Calculated mean nearest-neighbour distance, density and lattice parameter c of crystals of the CdI2 type

For 9 crystals of the CdI2 type, this entry gives mean nearest-neighbour distance, density and lattice parameter c as obtained from r2SCAN+rVV10 calculations in the unnamed code.

```
crystal  mean nearest-neighbour distance (Å)  density (g/cm³)  c (Å)
MgCl2                                   2.50             2.39   5.83
SnS2                                    2.57             4.38   5.97
CoI2                                    2.79             5.63   6.62
NbSe2                                   2.60             6.31   6.27
CrTe2                                   2.70             6.53   6.14
VTe2                                    2.71             6.55   6.53
NiSe2                                   2.38             6.61   5.01
MoSe2                                   2.54             6.82   6.55
MoTe2                                   2.73             7.54   7.21
```

The mean nearest-neighbour distance ranges from 2.38 Å for NiSe2 to 2.79 Å for CoI2. The lattice parameter c and the mean nearest-neighbour distance mostly rise together in this table. MoSe2 runs against this tendency: its lattice parameter c of 6.55 Å is larger than that of CrTe2 (6.14 Å), yet its mean nearest-neighbour distance, 2.54 Å, is smaller than the 2.70 Å of CrTe2.